# C-axis product of resistivity and mean free path and density of states near the Fermi level of crystals of three elements

The following data cover 14 crystals of three elements. For each crystal they give the c-axis product of resistivity and mean free path and density of states near the Fermi level, calculated with PBEsol in VASP.

| crystal | c-axis product of resistivity and mean free path (×10⁻¹⁶ Ω m²) | DOS within 0.2 eV of the Fermi level (states/eV per atom) |
|---|---|---|
| Co2NiPd (P4/mmm) | 6.314 | 1.306 |
| CoNiCu (P3m1) | 7.434 | 1.056 |
| Al2CoNi (R3m) | 11.473 | 1.037 |
| Nb3CN (R3m) | 9.334 | 0.542 |
| NiCu2Ag (P4mm) | 9.511 | 0.531 |
| Au2PdSn (P-6m2) | 10.448 | 0.469 |
| In4NiPd (P4/mmm) | 10.666 | 0.424 |
| CaFe2P2 (I4/mmm) | 12.825 | 0.408 |
| AlPtIr (P3m1) | 37.739 | 0.361 |
| ZrTaC2 (P-4m2) | 14.712 | 0.352 |
| BaZnSi (P6_3/mmc) | 84.750 | 0.341 |
| InCu2Au (P-3m1) | 11.211 | 0.301 |
| Ti3C2N (P-3m1) | 16.767 | 0.235 |
| LiAlSi (P4/nmm) | 124.045 | 0.173 |

Co2NiPd shows the highest density of states near the Fermi level in the table, with 1.306 states/eV per atom. LiAlSi lies at the other end, with 0.173 states/eV per atom. Where the c-axis product of resistivity and mean free path is larger, the density of states near the Fermi level is usually lower.

The trend does not hold for Al2CoNi relative to Au2PdSn. The c-axis product of resistivity and mean free path is larger for Al2CoNi (11.473 ×10⁻¹⁶ Ω m²) than for Au2PdSn (10.448 ×10⁻¹⁶ Ω m²). The density of states near the Fermi level of Al2CoNi (1.037 states/eV per atom) is nonetheless higher than that of Au2PdSn (0.469 states/eV per atom). The tendency also fails for AlPtIr and InCu2Au. Of the two, AlPtIr has the larger c-axis product of resistivity and mean free path, at 37.739 ×10⁻¹⁶ Ω m², while InCu2Au has 11.211 ×10⁻¹⁶ Ω m². The density of states near the Fermi level of AlPtIr, at 0.361 states/eV per atom, is higher than that of InCu2Au, at 0.301 states/eV per atom. The 3 crystals that contain cobalt have a mean density of states near the Fermi level of 1.133 states/eV per atom. The remaining crystals average 0.376 states/eV per atom.